A table of computed density, volume per atom and longitudinal speed of sound for crystals of space group P2/m

This table gives computed density, volume per atom and longitudinal speed of sound for 16 crystals of space group P2/m. The calculations used MACE-MPA-0 as implemented in MACE 0.3.16.

\begin{tabular}{lrrr}
\hline
crystal & density (g/cm³) & volume per atom (Å³) & longitudinal speed of sound (km/s) \\
\hline
K6BrCl5 & 2.0 & 33.5 & 3.742 \\
LiMgGa2 & 4.0 & 17.5 & 3.992 \\
Al8CoNi4Cu & 5.1 & 13.3 & 6.939 \\
ScIn3Cu4O8 & 5.7 & 14.1 & 5.226 \\
ZrTiCr2N4 & 6.4 & 9.7 & 7.364 \\
SrTaZn4Sb4 & 7.3 & 23.0 & 3.427 \\
HfMoTe2Se2 & 7.3 & 25.9 & 2.638 \\
ZnFe6Ge & 7.9 & 12.5 & 5.163 \\
ZrHfTi2N4 & 8.0 & 10.9 & 7.209 \\
MnCoSn2 & 8.1 & 18.1 & 4.544 \\
TiMo3N4 & 8.2 & 10.0 & 8.558 \\
Ni3Cu2Ag3Sn4 & 8.6 & 17.8 & 3.245 \\
CoRu & 10.6 & 12.5 & 6.426 \\
NiPtMo2 & 12.7 & 14.5 & 5.031 \\
Fe3NiPt3Ir & 15.0 & 13.9 & 4.891 \\
CoCuPt2 & 15.3 & 13.9 & 4.577 \\
\hline
\end{tabular}

The longitudinal speed of sound spans from 2.638 km/s for HfMoTe2Se2 to 8.558 km/s for TiMo3N4. A larger volume per atom usually goes with a lower longitudinal speed of sound in this set. An exception appears for K6BrCl5 and Ni3Cu2Ag3Sn4. Their volumes per atom are 33.5 Å³ and 17.8 Å³, so the volume per atom of K6BrCl5 is larger. Their longitudinal speeds of sound are 3.742 km/s and 3.245 km/s, so the longitudinal speed of sound of K6BrCl5 is higher. The mean longitudinal speed of sound is 7.710 km/s over the 3 crystals that contain nitrogen. It is 4.603 km/s over the remaining crystals.

Calculations of this kind do not establish that each crystal can be made. Some of these crystals exist only on paper.